Table of maximum atomic spin moment, distance to the site's neighbours and change in volume per atom, copper-doped crystals that contain oxygen

Calculated values of maximum atomic spin moment, distance to the site's neighbours and change in volume per atom for 13 copper-doped crystals that contain oxygen follow. Method: PBE. Program: VASP.

| crystal | crystal structure | defect | max. spin moment of an atom (μB) | mean distance to neighbours (Å) | change in volume (%) |
|---|---|---|---|---|---|
| MgZn2Cd2O5 | R3m | Cu-doped, cell of 30 atoms | 0.55 | 1.9889 | −2.49 |
| MgGa2O4 | spinel | Cu-doped, cell of 28 atoms | 0.60 | 1.9995 | 0.04 |
| MgZn2CdO4 | Cm | Cu-doped, cell of 32 atoms | 0.57 | 2.0316 | −0.33 |
| Mg2SnO4 | Imma | Cu-doped, cell of 28 atoms | 0.60 | 2.0340 | 0.03 |
| Mg4SiGeO8 | Ima2 | Cu-doped, cell of 28 atoms | 0.61 | 2.1229 | 0.65 |
| ZnWO4 | P2/c | Cu-doped, cell of 24 atoms | 0.62 | 2.1244 | 0.00 |
| Mg2NbAlO6 | R3 | Cu-doped, cell of 40 atoms | 0.60 | 2.1361 | 0.06 |
| AlInCdO4 | Imma | Cu-doped, cell of 28 atoms | 0.58 | 2.1614 | −1.32 |
| Mg4ZnO5 | R-3m | Cu-doped, cell of 40 atoms | 0.60 | 2.1681 | −0.02 |
| MgCdSn2O6 | R3 | Cu-doped, cell of 40 atoms | 0.62 | 2.1843 | 0.15 |
| HfAl2CdO6 | P-3m1 | Cu-doped, cell of 40 atoms | 0.65 | 2.1876 | −1.80 |
| MnCO3 | R-3c | Cu-doped, cell of 40 atoms | 4.49 | 2.2097 | −1.31 |
| V2Mn2O7 | C2/m | Cu-doped, cell of 33 atoms | 4.19 | 2.2829 | 0.01 |

A larger distance to the site's neighbours mostly goes with a larger maximum atomic spin moment in this table. One case against the trend: for Cu-doped AlInCdO4 the distance to the site's neighbours is 2.1614 Å and the maximum atomic spin moment is 0.58 μB, for Cu-doped Mg4SiGeO8 the distance to the site's neighbours is 2.1229 Å and the maximum atomic spin moment is 0.61 μB. The larger distance to the site's neighbours here comes with the smaller maximum atomic spin moment.